# Calculated net spin moment per atom, mean nearest-neighbour distance and density of crystals that contain iron

We calculated the net spin moment per atom, mean nearest-neighbour distance and density for 9 crystals that contain iron using PBEsol in VASP, and the results are gathered in the table.

| crystal | net moment per atom (μB) | mean nearest-neighbour distance (Å) | density (g/cm³) |
|---|---|---|---|
| Sc2AlFeO6 (R3) | 0.500 | 1.94 | 4.31 |
| Sr2FeClO3 (P4/nmm) | 0.617 | 2.24 | 4.86 |
| La2CrFeO6 (R-3) | 0.200 | 2.03 | 6.90 |
| FePb2TeO6 (Fm-3m) | 0.415 | 2.17 | 8.88 |
| MnFeCoNi (P4mm) | 0.893 | 2.41 | 9.17 |
| FeCo3 (P-3m1) | 1.742 | 2.43 | 9.18 |
| Fe6SnBi (P-6m2) | 1.792 | 2.51 | 9.80 |
| FePd5 (Cm) | 0.801 | 2.65 | 11.45 |
| FeCoPt2 (Pmm2) | 1.325 | 2.59 | 15.93 |

- As a rough rule in this set, the larger the mean nearest-neighbour distance, the higher the density, with some pairs breaking the pattern.
- A case that breaks the pattern is Sr2FeClO3. Its mean nearest-neighbour distance of 2.24 Å is larger than the 2.03 Å of La2CrFeO6, and yet its density, at 4.86 g/cm³, is lower than the 6.90 g/cm³ of La2CrFeO6.
- At 2.65 Å, FePd5 tops the table in mean nearest-neighbour distance, while Sc2AlFeO6 sits at the bottom with 1.94 Å.

A word of caution: whether all of these crystals can be made is not something these calculations show. Some of them have never left the paper.